## Crystals that contain indium: Young's modulus, Poisson's ratio and elastic constant C44

We calculated the Young's modulus, Poisson's ratio and elastic constant C44 of 21 crystals that contain indium. The method was MACE-MPA-0+D3(BJ), and the program was MACE 0.3.16.

| crystal | Young's modulus (GPa) | Poisson's ratio | C44 (GPa) |
|---|---|---|---|
| Al2GaInO6 (P-3m1) | 238.6 | 0.2977 | 123 |
| Al6In2Te2Se3S3 (P3m1) | 41.3 | 0.2591 | 11 |
| Sc2GaInO6 (P-3m1) | 121.1 | 0.3696 | 66 |
| AlGaIn3Sb5 (R3m) | 51.6 | 0.3201 | 17 |
| In4SbAsP2 (P-42m) | 58.0 | 0.3383 | 31 |
| GaInAs2 (P-4m2) | 63.5 | 0.3254 | 38 |
| GaIn3Te4 (P3m1) | 31.0 | 0.2706 | 8 |
| Al5InP6 (P3m1) | 102.7 | 0.3109 | 32 |
| ZnIn4CdO8 (F-43m) | 130.3 | 0.3416 | 62 |
| LaScIn2O6 (P-3m1) | 130.1 | 0.3509 | 61 |
| AlInCdO4 (R3m) | 107.6 | 0.3810 | 24 |
| Y2GaInO6 (R3) | 158.7 | 0.3289 | 59 |
| Y2Al2InN5 (R3m) | 211.4 | 0.3156 | 100 |
| In2SeS (P-3m1) | 42.5 | 0.2860 | 10 |
| GaIn5N6 (P3m1) | 142.1 | 0.3107 | 49 |
| Sc3Al2Ga2InO12 (R3) | 227.1 | 0.2853 | 85 |
| Al2GaIn4P7 (R3m) | 91.7 | 0.3127 | 30 |
| InSiCN (P3m1) | 206.7 | 0.2953 | 58 |
| GaIn3As2P2 (P-4m2) | 69.2 | 0.3257 | 37 |
| GaIn3Bi2As2 (P-4m2) | 42.2 | 0.3591 | 23 |
| GaIn3Se2S2 (P3m1) | 44.6 | 0.2618 | 12 |

The table shows a trend. When the elastic constant C44 is higher, the Young's modulus is mostly higher too. Compare Sc2GaInO6 and InSiCN: elastic constant C44 66 GPa and 58 GPa, Young's modulus 121.1 GPa and 206.7 GPa. Here the crystal with the higher elastic constant C44 has the lower Young's modulus, against the trend. Split the table in two. The 3 crystals that contain nitrogen have a mean Young's modulus of 186.7 GPa. The remaining ones average 97.3 GPa. Al2GaInO6 has the highest Young's modulus in the table, 238.6 GPa. GaIn3Te4 has the lowest, 31.0 GPa.